### Calculated densities of states near the Fermi level for crystals that contain arsenic

None of the values in this table are measured. The densities of states near the Fermi level of these 6 crystals that contain arsenic come from BLYP calculations carried out in SIESTA 5.4.2. The crystal structures were relaxed beforehand with a different method, r2SCAN. The mean atomic mass follows from the formula of each crystal and was not calculated.

```
crystal	mean atomic mass (u)	DOS within 0.2 eV of the Fermi level (states/eV per atom)
BaZn2AsP (P4mm)	74.80	0.0
Cu2AsCl (P3m1)	59.37	0.4
In2AsN (R3m)	79.64	0.2
WMoAs2P2 (Cm)	81.93	0.2
Al2In2As3P (R3m)	67.42	0.5
BaSn2AsP (P4mm)	96.13	0.5
```

If you look for a link between density of states near the Fermi level and mean atomic mass in these data, you will not find a clear one.